## Calculated volumes per atom of crystals that contain sulfur

Given: the volumes per atom of 9 crystals that contain sulfur, as calculated with PBE in VASP 6.6.1. The mean atomic mass is not a calculated result. It follows from the formula.

| crystal | structure | mean atomic mass (u) | volume per atom (Å³) |
|---|---|---|---|
| LiPS3 | R-3c | 26.8 | 16.71 |
| Si4S | C2/m | 28.9 | 17.06 |
| ZnAg2S2 | P-3m1 | 69.0 | 18.56 |
| Cd7S | P3m1 | 102.4 | 24.88 |
| Ag3WS4 | Pm-3m | 79.5 | 17.66 |
| SbS3 | P6/mmm | 54.5 | 21.49 |
| Mg2BeS3 | Cmmm | 25.6 | 17.83 |
| Ga2PdS2 | P4/mmm | 62.0 | 23.85 |
| BaAuS | Cmcm | 122.1 | 27.48 |

The volume per atom ranges from 16.71 Å³ for LiPS3 to 27.48 Å³ for BaAuS. As a tendency, the volume per atom is larger where the mean atomic mass is higher. Ag3WS4 and SbS3 go against it. Although the mean atomic mass of Ag3WS4 (79.5 u) is higher than that of SbS3 (54.5 u), its volume per atom (17.66 Å³) is smaller than the 21.49 Å³ of SbS3. Likewise, Si4S has a higher mean atomic mass than Mg2BeS3, 28.9 u compared with 25.6 u, and still its volume per atom is smaller, 17.06 Å³ compared with 17.83 Å³.